Here we look at 7 crystals of four elements. For each one, the table gives the minimum direct gap and density, calculated with HSEsol using the unnamed code.

| crystal | structure | minimum direct gap (eV) | density (g/cm³) |
|---|---|---|---|
| CuBC4N4 | P-43m | 5.0 | 1.9 |
| Mg2ZnC3N6 | C2/m | 4.6 | 3.1 |
| LiAl2AgS4 | I-4 | 4.1 | 3.1 |
| LiGaSeS | I2_12_12_1 | 3.7 | 3.7 |
| LiAl2AgSe4 | I-4 | 3.2 | 4.3 |
| LiAl2AgTe4 | I-4 | 2.8 | 4.8 |
| NaGa2AgTe4 | I-4 | 1.6 | 5.2 |

Of all the crystals in the table, CuBC4N4 has the largest minimum direct gap, at 5.0 eV, and NaGa2AgTe4 has the smallest minimum direct gap, at 1.6 eV. There is a tendency in the table: where the density is higher, the minimum direct gap is usually smaller. It is a tendency, not a strict law, so some crystals may not follow it. It helps to compare groups. Among the 4 crystals that contain silver, the minimum direct gap averages 2.9 eV, whereas the remaining crystals average 4.4 eV. Consider the series LiAl2AgS4 4.1 eV, LiAl2AgSe4 3.2 eV, LiAl2AgTe4 2.8 eV. Only one element changes here, each time to the next one down the same group, and the minimum direct gap goes down at each step.